### Mean nearest-neighbour distance, density and minimum direct gap for crystals of four elements: calculated values

Here we have 15 crystals of four elements. Their mean nearest-neighbour distance, density and minimum direct gap were computed with PBEsol, using Quantum ESPRESSO.

```
crystal      structure  mean nearest-neighbour distance (Å)  density (g/cm³)  minimum direct gap (eV)
GeSn4Te4Se         R3m                               2.9881            6.506                     0.18
ZnCd2HgTe4       P-4m2                               2.7525            6.344                     0.28
GaIn3AsP3         Amm2                               2.4624            4.902                     0.39
Zn3Cd2Te4Se        R3m                               2.6307            5.743                     0.51
ZrGe2SnO8         Cmmm                               1.9327            6.104                     1.80
YScGa2N4            Pm                               1.9982            5.084                     1.94
Al2GaInN4          I-4                               1.9343            5.182                     2.06
Ca2ZrTiO6        Fm-3m                               2.1137            4.187                     2.48
Cd2WMoO8            P2                               1.8961            7.046                     2.56
Sr2TiSnO6         Pmm2                               2.0884            5.744                     2.77
Sc4ZnCdO8        F-43m                               2.0727            4.682                     3.03
KLiH2O2          P-4m2                               1.4841            1.967                     3.35
HfAl2PbO6        I-42m                               1.9936            8.641                     3.44
BaGa2Si2O8         P-3                               1.7349            3.878                     4.32
Na2BeSiO4           Pc                               1.8069            2.835                     4.62
```

As a rule, crystals with a larger mean nearest-neighbour distance here have a smaller minimum direct gap, though not every pair follows it. The tendency does not hold for Sr2TiSnO6 and ZrGe2SnO8. The mean nearest-neighbour distance is 2.0884 Å for Sr2TiSnO6 and 1.9327 Å for ZrGe2SnO8, while the minimum direct gap is 2.77 eV and 1.80 eV respectively, so the minimum direct gap of Sr2TiSnO6 is larger. The mean nearest-neighbour distance runs from 1.4841 Å for KLiH2O2 up to 2.9881 Å for GeSn4Te4Se.